We report the maximum atomic spin moment, density of states near the Fermi level and degree of spin polarisation near the Fermi level of 10 crystals that contain iron, calculated at the r2SCAN level with GPAW 26.7.0. Structural relaxation was done separately, with PBE. The mean atomic mass is not a calculated result but follows directly from the formula.

| crystal | max. spin moment of an atom (μB) | DOS within 0.2 eV of the Fermi level (states/eV per atom) | mean atomic mass (u) | degree of spin polarisation (%) |
|---|---|---|---|---|
| LaFePtSn2 (I-4m2) | 2.82 | 0.41 | 125.5 | 4.9 |
| CaFeCoSb2 (I-4m2) | 2.41 | 0.49 | 79.7 | 28.2 |
| AlFe3C (Pm-3m) | 2.04 | 0.72 | 41.3 | 45.6 |
| FeCoB2 (Pmn2_1) | 1.86 | 0.45 | 34.1 | 50.4 |
| FePt (P4/mmm) | 3.22 | 0.60 | 125.5 | 53.7 |
| Fe2PdPt (P4/mmm) | 3.22 | 0.61 | 103.3 | 56.2 |
| FeCu2SnS4 (I-42m) | 3.24 | 0.07 | 53.7 | 59.3 |
| FeNi (R-3m) | 2.89 | 0.91 | 57.3 | 69.7 |
| FePd (CsCl type) | 3.30 | 1.11 | 81.1 | 72.3 |
| FeRh (CsCl type) | 3.38 | 0.79 | 79.4 | 80.6 |

- Crystals with a higher degree of spin polarisation near the Fermi level tend to have a larger maximum atomic spin moment as well.
- An exception appears for FeCoB2 and LaFePtSn2, where FeCoB2 has the higher degree of spin polarisation near the Fermi level (50.4 % against 4.9 %) but a smaller maximum atomic spin moment (1.86 μB against 2.82 μB).
- On average, the degree of spin polarisation near the Fermi level is 38.3 % for the 3 crystals that contain platinum and 58.0 % for the others.